**Computed band gaps for crystals that contain antimony**

Here are the band gaps of 12 crystals that contain antimony, as obtained from PBE0@PBE calculations with GPAW. These runs start from structures that had already been relaxed with r2SCAN+D3(BJ). The mean atomic mass follows from the formula alone and was not computed.

| crystal | structure | mean atomic mass (u) | band gap (eV) |
|---|---|---|---|
| SbBr3 | R-3 | 90.37 | 4.08 |
| SbAsI6 | R3 | 119.76 | 3.32 |
| SbSI | Pnma | 93.57 | 2.96 |
| SbAsS2I2 | P2_1/m | 85.77 | 2.82 |
| SbAsS2I2 | Pmc2_1 | 85.77 | 2.80 |
| Sb2Te2S | Cm | 106.16 | 1.30 |
| BiSbTe2Se | Cm | 132.98 | 1.25 |
| Bi5SbTe9 | Cm | 154.34 | 1.21 |
| Bi3SbTe6 | Cm | 151.43 | 1.20 |
| Bi3SbTe4S2 | Cm | 132.32 | 1.19 |
| Bi2Sb4Te8Se | Cm | 133.65 | 1.00 |
| Bi2Sb2Te5S | Cm | 133.15 | 0.95 |

Of all entries, SbBr3 has the largest band gap (4.08 eV), while the band gap of Bi2Sb2Te5S is smallest (0.95 eV). There is a tendency for the mean atomic mass to be lower where the band gap is larger. An exception to this is SbAsI6 compared with SbAsS2I2 (Pmc2_1). Its band gap is larger (3.32 eV against 2.80 eV), and still its mean atomic mass (119.76 u) is higher than that of SbAsS2I2 (Pmc2_1) (85.77 u). Split the table into the 7 crystals that contain tellurium and the others: the mean band gap is 1.16 eV for the first group and 3.20 eV for the second.

Keep in mind that these calculations say nothing about whether each crystal can be made. Some of them exist only on paper.